### Crystals of space group P-6m2: net spin moment per atom, density and volume per atom

The net spin moment per atom, density and volume per atom of 16 crystals of space group P-6m2 were computed at the PBE level with the unnamed code. The table below collects the results. Unlike the other columns, the mean atomic mass was obtained from the formula alone.

```
crystal,net moment per atom (μB),density (g/cm³),mean atomic mass (u),volume per atom (Å³)
Eu3BiP,4.20,5.84,139,39.60
TiTa8AlC6,0.03,12.65,100,13.08
NiCu2Te3,0.04,6.34,95,24.82
Mn2BiCl,0.00,6.18,89,23.82
ZnCo4Pb,0.88,10.22,85,13.76
FeCu2Se3,0.53,5.62,70,20.69
TiCo4Ge,0.16,8.36,59,11.79
Mn3Cr3Ge2,0.50,7.96,58,12.16
La2Mn2N3Cl3,0.74,4.42,54,20.12
Al2CuHgO4,0.04,6.86,48,11.55
Ca3VAs2C,0.33,3.51,48,22.50
Fe7Si4,0.99,6.39,46,11.88
Sc2CuPbO6,0.03,5.90,46,12.85
Mn2PCl,0.00,4.22,44,17.33
Y2Mn2N3Cl3,0.72,4.00,44,18.11
Sc2Mn2N3Cl3,0.67,3.57,35,16.18
```

For Sc2Mn2N3Cl3 0.67 μB, Y2Mn2N3Cl3 0.72 μB, La2Mn2N3Cl3 0.74 μB, in which one element moved down its group, the net spin moment per atom went up at every step. The density showed no clear dependence on net spin moment per atom across the table. With PBE, calculated volumes usually came out slightly too large, and densities correspondingly slightly too low.